This memo covers 13 crystals of space group R-3c. Their elastic constant C44 and shear modulus were calculated with MACE using MACE-MPA-0, and the results are tabulated below.

```
crystal  C44 (GPa)  shear modulus (GPa)
LiAsO3        12.3                   16
AlInS3        24.0                   24
GaBO3         73.7                   99
Ni2O3         69.6                   69
In2O3         60.4                   62
TaCu5         30.6                   42
ScBO3         64.8                   76
Zr3C          43.9                   43
Ga2O3         70.5                   84
VBO3          62.6                   74
NbAl5         84.3                   75
Cu5Mo         36.1                   46
LaAlO3       103.4                  104
```

On the whole, crystals with a higher shear modulus also have a higher elastic constant C44. Ga2O3 and NbAl5 are an exception: the shear modulus of Ga2O3 is higher (84 GPa against 75 GPa), but its elastic constant C44 of 70.5 GPa is lower than that of NbAl5 (84.3 GPa). Averaged over the 8 crystals that contain oxygen, the shear modulus is 73 GPa. For the others the mean is 46 GPa. For shear modulus, the extremes are LaAlO3 at 104 GPa and LiAsO3 at 16 GPa, the former being the highest and the latter the lowest in the table.